# Computed degree of spin polarisation near the Fermi level and density of selected crystals that contain chromium

The degree of spin polarisation near the Fermi level and density of 9 crystals that contain chromium are given in the table below. None of these values is measured: each was calculated with PBE in Quantum ESPRESSO.

```
crystal  structure  degree of spin polarisation (%)  density (g/cm³)
CrWSiN        Pmm2                               22            9.714
Zr2CrN3     I4/mmm                                2            6.728
TiCrSe3        R3c                               24            5.529
CrSi         P2_13                               12            5.481
CrFeO3         R32                               18            5.204
CrO2      P4_2/mnm                              100            4.830
TiCrS3         R3c                               75            3.812
MgCrF4        Cmmm                              100            3.458
CrAsO4         I-4                              100            3.006
```

The data suggest that the degree of spin polarisation near the Fermi level tends to decrease as the density increases, even if not every crystal follows this. CrWSiN goes against this. Its density is higher than that of CrSi (9.714 g/cm³ against 5.481 g/cm³), yet its degree of spin polarisation near the Fermi level is higher (22 % against 12 %). The density is highest for CrWSiN, at 9.714 g/cm³, and lowest for CrAsO4, at 3.006 g/cm³.